This table holds calculated band gap, electron affinity and ionisation energy for 15 films that contain oxygen. The method is PW91, the program SIESTA. These calculations use structures previously relaxed with PBEsol.

```
crystal,crystal structure,film,band gap (eV),electron affinity (eV),ionisation energy (eV)
RbKCu2O4(010),Amm2,4.7 Å,0.9,2.1,3.00
Ba2YNbO6(110),Fm-3m,11.9 Å,2.9,2.1,4.94
Sc2O3(11-20),R3m,8.5 Å,4.0,1.1,5.10
Sr2ZrHfO6(100),I4/m,8.6 Å,3.8,1.7,5.58
ZrO2(100),P4_2/nmc,3.6 Å,3.5,2.6,6.08
MgGeO3(001),C2/c,10.2 Å,2.6,3.6,6.17
YAlO3(100),Pnma,8.0 Å,3.6,2.7,6.26
V2O5(010),Pmmn,17.5 Å,1.0,5.4,6.42
Si2N2O(010),Cmc2_1,8.3 Å,3.0,3.5,6.57
VSnO4(100),Cmmm,13.0 Å,0.4,6.3,6.67
TiO2(001),C2/m,12.5 Å,2.5,4.2,6.77
HfO2(001),P2_1/c,10.3 Å,3.8,3.1,6.92
Ga2O3(100),C2/m,6.0 Å,2.2,4.9,7.08
HfSnO4(100),Cmmm,10.2 Å,1.1,6.2,7.28
ZrTiO4(110),C2/m,3.6 Å,3.7,3.7,7.36
```

Ionisation energy and electron affinity tend to rise together, with a higher ionisation energy mostly paired with a larger electron affinity. Exceptions exist. For ZrTiO4(110), the ionisation energy is 7.36 eV and the electron affinity 3.7 eV, for VSnO4(100) they are 6.67 eV and 6.3 eV, so the ionisation energy of ZrTiO4(110) is higher while its electron affinity is smaller.